Calculated Poisson's ratio, Young's modulus, bulk modulus and mean nearest-neighbour distance of crystals that contain tellurium

For 7 crystals that contain tellurium we calculated the Poisson's ratio, Young's modulus, bulk modulus and mean nearest-neighbour distance with BLYP+D3(BJ), using SIESTA, and collected the results in the table below.

| crystal | structure | Poisson's ratio | Young's modulus (GPa) | bulk modulus (GPa) | mean nearest-neighbour distance (Å) |
|---|---|---|---|---|---|
| MgTe | rock salt | 0.2035 | 99.1 | 55.69 | 2.9339 |
| ZnTe | P6_222 | 0.2849 | 83.6 | 64.77 | 2.6681 |
| Zn3TeSeS | Imm2 | 0.3202 | 61.3 | 56.84 | 2.4552 |
| HgTe | P3_221 | 0.2141 | 59.6 | 34.75 | 2.8003 |
| Mg3TeSeS | Imm2 | 0.3660 | 39.1 | 48.60 | 2.5443 |
| Mg2ZnCdTe4 | P3m1 | 0.3665 | 34.4 | 42.92 | 2.7331 |
| Cd3TeSeS | Imm2 | 0.3997 | 30.9 | 51.38 | 2.6412 |

The highest Young's modulus here is that of MgTe, 99.1 GPa, and the lowest is that of Cd3TeSeS, 30.9 GPa. As a rule, the Young's modulus is lower where the Poisson's ratio is higher. This is a tendency, not a strict law. Compare ZnTe with HgTe. Although ZnTe has the higher Poisson's ratio (0.2849, against 0.2141), its Young's modulus of 83.6 GPa is higher than the 59.6 GPa of HgTe. The mean Young's modulus is 43.8 GPa among the 3 crystals that contain sulfur and 69.2 GPa among the others.